### Calculated surface energy and mean nearest-neighbour distance of films with (110) faces that contain oxygen

Calculations with MACE-MPA-0 in MACE 0.3.16 gave the surface energy and mean nearest-neighbour distance of 20 films with (110) faces that contain oxygen. These values are collected in the table.

| crystal | crystal structure | film | surface energy (J/m²) | mean nearest-neighbour distance (Å) |
|---|---|---|---|---|
| BSbO4(110) | I4_1/amd | 4.4 Å | 0.920 | 1.609 |
| HfSiO4(110) | I4_1/amd | 9.3 Å | 1.220 | 1.725 |
| Y2Si2O7(110) | C2/m | 5.4 Å | 1.110 | 1.751 |
| GeO2(110) | rutile | 15.7 Å | 0.960 | 1.877 |
| TiO2(110) | rutile | 13.0 Å | 0.280 | 1.878 |
| TaO2(110) | I4_1/amd | 7.1 Å | 1.544 | 1.946 |
| Mg4ZnO5(110) | C2/m | 5.6 Å | 2.109 | 1.954 |
| ScTaO4(110) | P2/c | 3.7 Å | 1.023 | 1.958 |
| IrO2(110) | Pa-3 | 6.9 Å | 1.808 | 1.959 |
| RhO2(110) | rutile | 9.5 Å | 0.833 | 1.963 |
| ZrO2(110) | I4_1/amd | 8.5 Å | 1.314 | 2.019 |
| HfSnO4(110) | I4_1md | 9.6 Å | 1.096 | 2.035 |
| NbO(110) | Pm-3m | 9.9 Å | 2.090 | 2.041 |
| Ba2FeBiO6(110) | Fm-3m | 5.8 Å | 0.980 | 2.047 |
| SnO2(110) | rutile | 10.1 Å | 1.123 | 2.050 |
| Mg3Zn2O5(110) | I4/mmm | 8.6 Å | 0.714 | 2.126 |
| CdO(110) | zinc blende | 3.6 Å | 0.580 | 2.126 |
| LaSO(110) | Cmce | 5.4 Å | 0.887 | 2.158 |
| CaO(110) | rock salt | 8.6 Å | 1.484 | 2.315 |
| LaO(110) | rock salt | 7.2 Å | 1.175 | 2.392 |

The mean nearest-neighbour distance and the surface energy are not clearly related here. The surface energy ranges from 0.280 J/m² for TiO2(110) to 2.109 J/m² for Mg4ZnO5(110).